### Calculation of net spin moments per atom for crystals of three elements

Below, 6 crystals of three elements are listed together with their net spin moments per atom, which were obtained from B3LYP calculations in VASP 6.6.1. The crystal structures had been relaxed with PBE before these calculations were made. It should be kept in mind that the mean atomic mass is given by the formula alone.

```
crystal         mean atomic mass (u)  net moment per atom (μB)
HfNiF6 (Fm-3m)                 43.90                       0.2
FePO4 (P3_121)                 25.14                       0.8
TiNiF6 (Fm-3m)                 27.57                       0.2
CsFeS2 (Immm)                  63.22                       0.0
ZrNiF6 (Fm-3m)                 32.99                       0.2
NiPO4 (P3_121)                 25.61                       0.5
```

The net spin moment per atom ranges from 0.0 μB for CsFeS2 to 0.8 μB for FePO4. Where the net spin moment per atom is larger, the mean atomic mass is mostly lower.